# Table of elastic constant C44, elastic constant C13, Young's modulus and Poisson's ratio for crystals that contain lead

The table below lists the elastic constant C44, elastic constant C13, Young's modulus and Poisson's ratio of 20 crystals that contain lead, all calculated with PET-OMat-S+D3(BJ) in UPET 0.3.1.

| crystal | C44 (GPa) | C13 (GPa) | Young's modulus (GPa) | Poisson's ratio |
|---|---|---|---|---|
| MgPbN2 (R-3m) | 80.47 | 54 | 226 | 0.229 |
| Ga2CdPbAs4 (I-42m) | 33.38 | 43 | 64 | 0.306 |
| MgCdPb2P4 (I-4) | 29.99 | 45 | 55 | 0.328 |
| MgPbP2 (I-42d) | 28.83 | 45 | 52 | 0.334 |
| BaPb2P2 (P-3m1) | 25.28 | 22 | 27 | 0.383 |
| CdPbAs2 (I-42d) | 20.20 | 42 | 36 | 0.371 |
| TiPbI6 (R3) | 6.96 | 6 | 17 | 0.263 |
| TiPbBr6 (R3) | 6.51 | 6 | 16 | 0.290 |
| TiPbCl6 (R3) | 6.50 | 6 | 15 | 0.312 |
| SnPbBr6 (R3) | 5.89 | 6 | 15 | 0.298 |
| CdPbI4 (P3m1) | 5.76 | 8 | 18 | 0.292 |
| SnPbI6 (R3) | 5.69 | 7 | 15 | 0.287 |
| CsNaPb2Cl6 (P4/mmm) | 5.67 | 5 | 26 | 0.286 |
| ZnPbTe2 (P6_3mc) | 5.57 | 12 | 27 | 0.317 |
| ZnPbI4 (P3m1) | 5.47 | 7 | 14 | 0.354 |
| SnPbCl6 (R3) | 5.22 | 6 | 14 | 0.318 |
| HgPbTe2 (R3m) | 4.94 | 13 | 19 | 0.337 |
| HgPbSe2 (P3m1) | 4.74 | 17 | 19 | 0.383 |
| CsNaPb2Br6 (P4/mmm) | 4.28 | 6 | 22 | 0.306 |
| TiPbI3Cl3 (P3) | 2.07 | 2 | 10 | 0.304 |

As a rule, though with exceptions, the Young's modulus is higher where the elastic constant C13 is higher. SnPbI6 and CsNaPb2Cl6 go against this. SnPbI6 has the higher elastic constant C13 of the two (7 GPa against 5 GPa), yet its Young's modulus is lower: 15 GPa against 26 GPa. The highest elastic constant C13 belongs to MgPbN2 (54 GPa), the lowest to TiPbI3Cl3 (2 GPa). Mean elastic constant C13: 48 GPa for the 3 crystals that contain magnesium, 13 GPa for all others.